The effective electron mass, band gap and effective hole mass in this table belong to 12 crystals of three elements and result from calculations with GLLB-SC in GPAW. The crystal structures were relaxed with rVV10 before these calculations. You do not need a calculation for the mean atomic mass, since the formula already gives it.

```
crystal	structure	electron mass (mₑ)	band gap (eV)	mean atomic mass (u)	hole mass (mₑ)
Mo4Te7Se	Pm	0.82	1.1	113	1.90
CdSnO2	P4/nmm	0.56	1.8	66	0.88
W4Te7Se	Pm	0.55	1.1	142	0.52
Sc2Ge2Te5	P-3m1	0.53	1.3	97	0.47
Sc2Ge2S5	P-3m1	0.41	1.7	44	0.47
GeSn3I8	R-3m	0.38	2.7	120	0.85
Ge4SeS3	R3m	0.34	0.9	58	0.42
Ge4Se3S	R3m	0.33	0.8	70	0.21
In2ICl	Amm2	0.30	1.9	98	0.33
Sc2Ge2Se5	P-3m1	0.28	1.4	70	0.45
Ge2TeSe	Pmc2_1	0.22	1.1	88	0.53
Ga4TeSe3	P3m1	0.11	0.8	80	0.20
```

You can see a tendency for the effective hole mass to be larger where the effective electron mass is larger. Ge4SeS3 and Ge2TeSe go against the tendency. The effective electron mass of Ge4SeS3 is larger (0.34 mₑ, compared with 0.22 mₑ), and still its effective hole mass is smaller: 0.42 mₑ compared with 0.53 mₑ. The series Sc2Ge2S5 0.41 mₑ, Sc2Ge2Se5 0.28 mₑ, Sc2Ge2Te5 0.53 mₑ replaces one element by the next one down its group. The effective electron mass does not move in one direction throughout.